# Films that contain sulfur: band gap, electron affinity and surface energy

Below are PBEsol results for 11 films that contain sulfur. The calculations were run in VASP 6.6.1 and give the band gap, electron affinity and surface energy of each crystal.

```
crystal         crystal structure    film  band gap (eV)  electron affinity (eV)  surface energy (J/m²)
TiSnS4(110)                  Imma  12.5 Å            0.4                     5.6                  0.329
SnS2(001)                   Fd-3m  10.4 Å            0.9                     5.1                  0.389
GaInS2(100)                Pmn2_1   7.5 Å            1.4                     4.5                  0.535
Pb4TeSe2S(110)               P4mm  15.4 Å            0.4                     4.0                  0.214
HgPbTeS(11-20)                R3m   9.6 Å            1.1                     4.0                  0.210
GeSnS2(010)                    Cm   5.9 Å            0.4                     3.9                  0.406
Cd4TeSeS2(010)                 Cm   4.3 Å            2.3                     3.6                  0.258
ZnPbS2(010)                    Cm   3.7 Å            2.5                     3.0                  0.108
Li3AuS2(010)                 Ibam  16.9 Å            2.0                     2.1                  0.564
La2SO2(10-11)               P-3m1   9.3 Å            2.9                     2.0                  0.604
Li2S(110)            antifluorite   4.0 Å            3.4                     1.8                  0.536
```

Of the crystals listed, 3 contain tin. These have a mean band gap of 0.6 eV, compared with 2.0 eV for the remainder. Crystals with a larger band gap tend to have a smaller electron affinity. The trend is not strict. Compare GaInS2(100) with GeSnS2(010). The band gap is 1.4 eV for GaInS2(100) and 0.4 eV for GeSnS2(010). The electron affinity, however, is 4.5 eV for GaInS2(100) and 3.9 eV for GeSnS2(010), so that of GaInS2(100) is larger.